Calculation of volumes per atom for crystals of space group P-3m1

This table contains 12 crystals of space group P-3m1. Their volumes per atom were computed in Quantum ESPRESSO with PBE. The mean atomic mass is included for reference and follows from the formula rather than from the calculations.

| crystal | mean atomic mass (u) | volume per atom (Å³) |
|---|---|---|
| Cs2TlPb3I9 | 149 | 51.801 |
| Cs2TiWBr6 | 98 | 32.498 |
| Sn3Te2S | 107 | 29.845 |
| NaAgCl2 | 50 | 22.607 |
| W2Mo | 155 | 16.033 |
| AlMo4P2C | 61 | 14.088 |
| CaMg2N2 | 23 | 13.387 |
| Y4AlGaN6 | 45 | 12.856 |
| MgMn2F6 | 28 | 11.449 |
| SiC | 20 | 10.909 |
| Nb8CN7 | 53 | 10.764 |
| Ti2NbN3 | 38 | 9.989 |

Crystals with a higher mean atomic mass tend to have a larger volume per atom as well. One exception is given by Nb8CN7, whose mean atomic mass (53 u) is higher than that of CaMg2N2 (23 u) while its volume per atom (10.764 Å³) is smaller than that of CaMg2N2 (13.387 Å³). W2Mo and Cs2TiWBr6 also depart from the tendency. Although a higher mean atomic mass is obtained for W2Mo (155 u, compared with 98 u for Cs2TiWBr6), its volume per atom of 16.033 Å³ is smaller than the 32.498 Å³ found for Cs2TiWBr6.